Band gap and formation energy in a set of crystals that contain phosphorus

Here we have calculated the band gap and formation energy for 9 crystals that contain phosphorus, using r2SCAN as the method and VASP as the program, and collected the results in a table. One column needs no calculation at all: the mean atomic mass comes straight from the formula of each crystal.

\begin{tabular}{lrrrr}
\hline
crystal & structure & band gap (eV) & mean atomic mass (u) & formation energy (eV/atom) \\
\hline
CoP & Pnma & 0.00 & 45 & -0.524 \\
NaPF4 & R-3m & 3.41 & 22 & -2.114 \\
Ga7Sb6P & R3m & 0.00 & 89 & -0.233 \\
Ga4In2SbAs3P2 & P1 & 0.66 & 76 & -0.389 \\
PtP2 & Pa-3 & 1.32 & 86 & -0.796 \\
PbP & P4/mmm & 0.00 & 119 & 0.605 \\
TaP & wurtzite & 0.00 & 106 & -0.147 \\
AlGeP & P3m1 & 0.98 & 44 & -0.434 \\
Ga2InSbP2 & Imm2 & 0.37 & 73 & -0.321 \\
\hline
\end{tabular}

If we sort the table by formation energy, PbP comes out on top with 0.605 eV/atom, and NaPF4 sits at the bottom with −2.114 eV/atom. There is a clear trend between the formation energy and the mean atomic mass. On the whole, the crystals with a higher formation energy also show a higher mean atomic mass. The comparison of AlGeP with PtP2 goes against the trend. Although AlGeP has the higher formation energy of the two, −0.434 eV/atom rather than −0.796 eV/atom, its mean atomic mass is lower: 44 u against 86 u.